Transverse speed of sound, minimum direct gap and Young's modulus of crystals that contain nitrogen

Each row gives one of 11 crystals that contain nitrogen. The columns hold the transverse speed of sound, minimum direct gap and Young's modulus, as calculated with PBEsol in GPAW 26.7.0.

| crystal | transverse speed of sound (km/s) | minimum direct gap (eV) | Young's modulus (GPa) |
|---|---|---|---|
| BaTaNO2 (P4/mmm) | 3.88 | 0.212 | 327.2 |
| Y2ScAlN4 (P2/m) | 4.78 | 0.173 | 298.2 |
| YSc2InN4 (P2/m) | 4.64 | 0.713 | 312.6 |
| ScInN2 (Pmmn) | 4.19 | 1.941 | 290.8 |
| WN2 (P6_3/mmc) | 4.39 | 1.761 | 596.0 |
| AlIn3N4 (P3m1) | 3.13 | 0.237 | 162.3 |
| ScN (P6_3/mmc) | 4.37 | 1.058 | 188.0 |
| H4NF (P6_3mc) | 2.33 | 6.558 | 16.2 |
| Ge3N4 (Fd-3m) | 5.11 | 2.125 | 410.8 |
| Ti2SiGeN4O2 (P1) | 3.56 | 2.568 | 105.2 |
| Al5InN6 (P4/mmm) | 5.94 | 3.407 | 425.9 |

The highest transverse speed of sound here is 5.94 km/s, for Al5InN6. The lowest is 2.33 km/s, for H4NF. Crystals with a higher transverse speed of sound mostly have a higher Young's modulus as well. The tendency has exceptions. Compare Y2ScAlN4 with BaTaNO2. The transverse speed of sound of Y2ScAlN4 is higher, at 4.78 km/s versus 3.88 km/s. Its Young's modulus, at 298.2 GPa versus 327.2 GPa, is lower all the same. Whether each of these crystals can be made is not shown by the calculations. Some are known only in theory.